Listed here are 8 crystals of three elements together with their elastic constant C44, maximum zone-centre phonon frequency without LO shift and elastic constant C12. The calculations used PET-OMAD-S as implemented in UPET. The mean atomic mass is not a calculated result. It follows from the formula.

```
crystal,structure,C44 (GPa),"max. phonon at Γ, no LO shift (cm⁻¹)",mean atomic mass (u),C12 (GPa)
TiGaAu2,Heusler,45,165.65,127.88,142.7
Na6CdI8,Fm-3m,7,169.49,84.37,3.8
NiBiSe,P2_13,39,202.36,115.55,62.3
TlCu2S2,I4/mmm,16,285.92,79.12,31.7
LiGa2Pt,Heusler,66,344.46,85.37,110.2
HfIn3N4,Pm-3m,98,476.37,72.37,125.5
HfNbC,R3m,3,597.67,94.47,109.3
W2SiC,P-6m2,241,670.48,101.94,205.7
```

On the whole, elastic constant C44 follows elastic constant C12: where the elastic constant C12 is higher, the elastic constant C44 tends to be higher. Compare HfNbC with TlCu2S2. HfNbC has the higher elastic constant C12, 109.3 GPa against 31.7 GPa, and still its elastic constant C44 of 3 GPa is lower than the 16 GPa of TlCu2S2.